### Density and lattice parameter a across crystals of space group P-43m that contain selenium

Below are calculated density and lattice parameter a for 11 crystals of space group P-43m that contain selenium. Method: SevenNet-0, program: SevenNet.

| crystal | density (g/cm³) | a (Å) |
|---|---|---|
| Cd4Te3Se | 5.45 | 6.53 |
| Na3CaLuSe4 | 3.59 | 6.52 |
| Cd4TeSe3 | 5.37 | 6.31 |
| Hg4Se3S | 7.44 | 6.21 |
| CdNiAu3Se4 | 7.69 | 6.15 |
| Cd4Se3S | 5.14 | 6.14 |
| CdNiAg3Se4 | 5.84 | 6.13 |
| Hg4SeS3 | 7.24 | 6.07 |
| CdNiCu3Se4 | 5.82 | 5.78 |
| Zn4Se3S | 4.84 | 5.67 |
| Be4Se3O | 4.20 | 4.85 |

Cd4Te3Se has the largest lattice parameter a in the table at 6.53 Å, and Be4Se3O the smallest at 4.85 Å. Within this table, knowing the density doesn't help much in guessing the lattice parameter a. Down one group: Zn4Se3S 5.67 Å, Cd4Se3S 6.14 Å, Hg4Se3S 6.21 Å. The lattice parameter a increases at each step.